**The minimum optical phonon frequency, maximum zone-centre phonon frequency without LO shift and mean nearest-neighbour distance of crystals that contain zirconium**

For 14 crystals that contain zirconium, the table shows the minimum optical phonon frequency, maximum zone-centre phonon frequency without LO shift and mean nearest-neighbour distance. These were obtained from MACE-MPA-0+D3(BJ) calculations in MACE. The mean atomic mass follows directly from the formula. No calculation is needed for it.

```
crystal             min. optical phonon at Γ (cm⁻¹)  max. phonon at Γ, no LO shift (cm⁻¹)  mean atomic mass (u)  mean nearest-neighbour distance (Å)
ZrTi5N4O6 (Cm)                                101.0                                 693.3                    30                                1.963
ZrGeO4 (P-42_1m)                               94.3                                 767.4                    38                                1.947
Y2MgZrO6 (P2_1/c)                              93.7                                 691.3                    39                                2.109
Zr3HfO8 (R-3m)                                 81.4                                 659.6                    48                                2.202
ZrHf3O8 (Pmm2)                                 66.7                                 703.1                    63                                2.064
Zr3Si3N8 (Pm)                                  55.2                                 792.4                    34                                1.823
ZrHfTiSiSe8 (I-4)                              35.1                                 317.6                    81                                2.458
Ba2SrZr3O9 (Cmmm)                             -61.3                                 782.4                    52                                2.274
Zr3TiSe2O6 (Pm)                              -139.1                                 648.3                    48                                2.120
BaSrZr2O6 (R3m)                              -144.0                                 798.8                    50                                2.236
MgZrHfPbO6 (I-4)                             -187.2                                 804.5                    60                                2.150
ZrAl2PbO6 (I-42m)                            -231.2                                 716.0                    45                                2.014
Ca2ZrPbO6 (P4/mmm)                           -239.3                                 797.5                    47                                2.247
CaZrAl2O6 (I-42m)                            -250.3                                 794.8                    28                                1.957
```

The mean nearest-neighbour distance is largest for ZrHfTiSiSe8, with 2.458 Å. It is smallest for Zr3Si3N8, with 1.823 Å. Crystals with a higher mean atomic mass mostly have a larger mean nearest-neighbour distance as well. There are exceptions. The tendency fails for ZrHf3O8 and Ca2ZrPbO6. Of the two, ZrHf3O8 has the higher mean atomic mass, with 63 u against 47 u. But the mean nearest-neighbour distance of ZrHf3O8 is smaller: 2.064 Å against 2.247 Å.

The table gives imaginary frequencies as negative values. Where one appears, the structure is not stable in the form shown.